### Calculated values of volume per atom, elastic constant C13 and elastic constant C12: crystals of space group P3m1

Calculated volume per atom, elastic constant C13 and elastic constant C12 are given below for 8 crystals of space group P3m1. All values were obtained with PBEsol using VASP 6.6.1.

<table>
<tr><th>crystal</th><th>volume per atom (Å³)</th><th>C13 (GPa)</th><th>C12 (GPa)</th></tr>
<tr><td>Hf2TiC2N</td><td>11.245</td><td>136.9</td><td>133</td></tr>
<tr><td>WSi3C4</td><td>10.946</td><td>90.0</td><td>132</td></tr>
<tr><td>InAuPdSn</td><td>20.801</td><td>85.8</td><td>100</td></tr>
<tr><td>Al3CoCu</td><td>13.838</td><td>61.6</td><td>82</td></tr>
<tr><td>MgCdS2</td><td>23.689</td><td>44.6</td><td>51</td></tr>
<tr><td>MgZn2CdSe4</td><td>24.780</td><td>37.6</td><td>44</td></tr>
<tr><td>CdHgTeS</td><td>29.581</td><td>34.2</td><td>40</td></tr>
<tr><td>MgZn2TeSe2</td><td>25.581</td><td>33.1</td><td>38</td></tr>
</table>

The largest volume per atom here belongs to CdHgTeS (29.581 Å³), and the smallest to WSi3C4 (10.946 Å³). Crystals with a higher elastic constant C13 generally have a smaller volume per atom, though not without exception.

The tendency does not hold for Hf2TiC2N and WSi3C4. Although Hf2TiC2N has a higher elastic constant C13 (136.9 GPa, against 90.0 GPa for WSi3C4), its volume per atom of 11.245 Å³ is larger than the 10.946 Å³ of WSi3C4. Crystals that contain cadmium, of which there are 3, have a mean volume per atom of 26.017 Å³. The rest average 16.482 Å³.